Crystals of space group P-4m2 that contain selenium: lattice parameter a, band gap and density

For 9 crystals of space group P-4m2 that contain selenium we have calculated the lattice parameter a, band gap and density with PBEsol, using CP2K, and the results are collected in the following table. Unlike the other columns, the mean atomic mass is not calculated but follows from the formula alone.

\begin{tabular}{lrrrr}
\hline
crystal & a (Å) & band gap (eV) & density (g/cm³) & mean atomic mass (u) \\
\hline
MgZnSe2 & 4.1164 & 1.52 & 4.144 & 61.9 \\
Zn2TeSe & 4.1679 & 0.74 & 5.494 & 84.3 \\
Cd2SeS & 4.2337 & 0.62 & 5.199 & 84.0 \\
ZnCdSe2 & 4.1427 & 0.61 & 5.469 & 83.9 \\
Cd2TeSe & 4.4775 & 0.30 & 5.662 & 107.8 \\
Zn2SeO & 3.7290 & 0.26 & 5.688 & 56.4 \\
Cd2SeO & 4.1401 & 0.00 & 6.229 & 79.9 \\
HgCdSe2 & 4.3559 & 0.00 & 6.713 & 117.7 \\
Hg2TeSe & 4.5230 & 0.00 & 7.774 & 151.9 \\
\hline
\end{tabular}

As a broad tendency, the crystals with the higher mean atomic mass are also those with the larger lattice parameter a, but the tendency admits exceptions. Zn2TeSe is an exception: its mean atomic mass is higher than that of Cd2SeS (84.3 u against 84.0 u), yet its lattice parameter a is smaller, 4.1679 Å against 4.2337 Å. Along the series Zn2TeSe 4.1679 Å, Cd2TeSe 4.4775 Å, Hg2TeSe 4.5230 Å, in which a single element moves down its group, the lattice parameter a goes up with every step.